In the table, calculated values of the distance to the site's neighbours and change in volume per atom are given for 16 point defects in crystals that contain oxygen. The calculations were performed with UPET at the PET-MAD-S 1.6 level.

| crystal | crystal structure | defect | mean distance to neighbours (Å) | change in volume (%) |
|---|---|---|---|---|
| BaMoO3 | cubic perovskite | 12.5% K | 2.85 | -0.9 |
| ZnCdO2 | R-3m | 7.14% Cl | 2.55 | 4.9 |
| Y2BiO2 | I4/mmm | 25% S | 2.50 | 10.3 |
| BaZrO3 | I4/mcm | 8.33% Cl | 2.46 | 5.5 |
| Mg3ZnO4 | Pmmm | 4.17% In | 2.16 | 1.7 |
| MgZnO2 | P3m1 | 8.33% F | 2.15 | 1.8 |
| NbO | Pm-3m | 16.7% W | 2.09 | -1.5 |
| AlCuO2 | Pna2_1 | 25% Zn | 2.03 | 0.3 |
| ZrTiO4 | I-4m2 | 20% Pd | 2.02 | 0.6 |
| GaCuGe2O6 | R3 | Sb-doped, cell of 40 atoms | 2.02 | 2.9 |
| Ag5Pb2O6 | P-31m | Sb-doped, cell of 26 atoms | 2.01 | 0.3 |
| Si2N2O | Cmc2_1 | Sn-doped, cell of 40 atoms | 1.98 | 2.5 |
| CoPtO2 | R-3m | Ga-doped, cell of 28 atoms | 1.94 | 1.2 |
| IrO2 | rutile | 3.12% C | 1.94 | 0.2 |
| TiSiO4 | Cmmm | 25% Al | 1.90 | 2.0 |
| ZnPbO2 | P4/nmm | 25% Al, +2% biaxial strain in the (001) plane | 1.90 | 1.2 |

The change in volume per atom and the distance to the site's neighbours appear to be unrelated within this set. The largest change in volume per atom in the table is found for Y2BiO2 with 25% S (10.3 %), and the smallest for NbO with 16.7% W (-1.5 %).